Here we collect 11 oxygen vacancies. For each, the gap between filled and empty levels, defect formation energy, outward shift of the neighbours and maximum shift of a host atom were calculated with PBEsol, using the unnamed plane-wave code.

| crystal | crystal structure | defect | gap between filled and empty levels (eV) | defect formation energy (eV) | mean outward shift of neighbours (Å) | max. shift of a host atom (Å) |
|---|---|---|---|---|---|---|
| NbVO5 | Cm | O vacancy (next to 1 Nb and 2 V), cell of 27 atoms | 0.017 | 2.48 | 0.0 | 2.5 |
| Rb3As5O9 | P31m | O vacancy (2-fold site), cell of 33 atoms | 1.203 | 3.49 | -0.3 | 0.3 |
| InCuO2 | R-3m | O vacancy, cell of 27 atoms | 1.195 | 3.72 | -0.4 | 0.4 |
| Mg2V2O7 | C2/m | O vacancy (2-fold site), cell of 32 atoms | 0.483 | 3.74 | 0.5 | 0.5 |
| Ba3Ti2SnO9 | Cmm2 | O vacancy (next to 1 Sn and 1 Ti), cell of 29 atoms | 1.704 | 4.07 | -0.1 | 0.3 |
| W4S3O5 | – | O vacancy (site 4 of 4), sheet, cell of 35 atoms | 0.905 | 4.48 | 0.0 | 0.1 |
| ZrTi3O8 | P2/m | O vacancy (site 2 of 4), cell of 47 atoms | 0.000 | 4.72 | 0.3 | 0.3 |
| SiCO4 | P2 | O vacancy (site 3 of 6), cell of 35 atoms | 3.678 | 4.96 | -0.2 | 0.4 |
| HfTiPb2O6 | Pmm2 | O vacancy (next to 1 Hf and 1 Ti), cell of 39 atoms | 0.690 | 5.03 | 0.1 | 0.2 |
| MgZnO2 | R3m | O vacancy (next to 3 Mg and 1 Zn), cell of 27 atoms | 1.923 | 5.32 | -0.1 | 0.3 |
| Ba2SiO4 | Pnma | O vacancy (site 1 of 3), cell of 27 atoms | 2.254 | 5.78 | -0.1 | 0.2 |

Crystals with a larger gap between filled and empty levels mostly have a smaller outward shift of the neighbours, although this is a tendency rather than a strict rule. An exception appears with the O vacancy in Ba2SiO4 and the O vacancy in InCuO2. The outward shift of the neighbours of the O vacancy in Ba2SiO4 is larger (-0.1 Å, against -0.4 Å for the O vacancy in InCuO2), even though the O vacancy in Ba2SiO4 has the larger gap between filled and empty levels (2.254 eV, against 1.195 eV). The O vacancy in MgZnO2 and the O vacancy in Rb3As5O9 form a further exception. The gap between filled and empty levels of the O vacancy in MgZnO2 is larger (1.923 eV against 1.203 eV for the O vacancy in Rb3As5O9), while the outward shift of the neighbours of the O vacancy in MgZnO2 is larger, with -0.1 Å against -0.3 Å.

For these energies, the defects are neutral and the pure elements serve as the source and sink of atoms.